Calculated values of minimum direct gaps for crystals that contain tin

The following table reports calculated minimum direct gaps for 18 crystals that contain tin, obtained with MGGAC in VASP. The crystal structures used in these calculations had been relaxed beforehand with r2SCAN. The column for the mean atomic mass contains values derived from the chemical formulae, not from the calculations.

| crystal | structure | minimum direct gap (eV) | mean atomic mass (u) |
|---|---|---|---|
| ZnSnSb2 | P-4m2 | 0.71 | 107 |
| ZnSnAs2 | P-4m2 | 0.94 | 83 |
| HfSnPb2O6 | P4/mmm | 3.01 | 81 |
| TiSnBr6 | Fm-3m | 1.50 | 81 |
| PtSnS4 | P2/m | 0.47 | 74 |
| Mg2GeSnSe6 | R3 | 1.20 | 71 |
| Sn3P4 | P-43m | 1.60 | 69 |
| Ba2TiSnS6 | P4mm | 0.63 | 63 |
| PtSnO4 | P2/m | 0.91 | 63 |
| ZnSnP2 | P-4m2 | 1.61 | 62 |
| Cd2SnO4 | Pbam | 1.43 | 58 |
| ZnSnN2 | R-3m | 1.72 | 53 |
| SnO2 | rutile | 2.25 | 50 |
| Ca2SnO4 | Pbam | 3.86 | 38 |
| Zn2SiSnO6 | R3 | 3.23 | 37 |
| TiSnF6 | Fm-3m | 2.55 | 35 |
| Mg2GeSnO6 | R3 | 4.60 | 34 |
| Mg2SnO4 | Pbam | 4.19 | 33 |

The mean atomic mass and the minimum direct gap are inversely correlated: where the mean atomic mass is higher, the minimum direct gap is usually smaller. This trend is not without exceptions. HfSnPb2O6 has a higher mean atomic mass than Cd2SnO4 (81 u against 58 u), yet its minimum direct gap is larger (3.01 eV against 1.43 eV). The minimum direct gap declines steadily along ZnSnP2 1.61 eV, ZnSnAs2 0.94 eV, ZnSnSb2 0.71 eV, a series in which one element descends through its group while the rest of the composition is unchanged.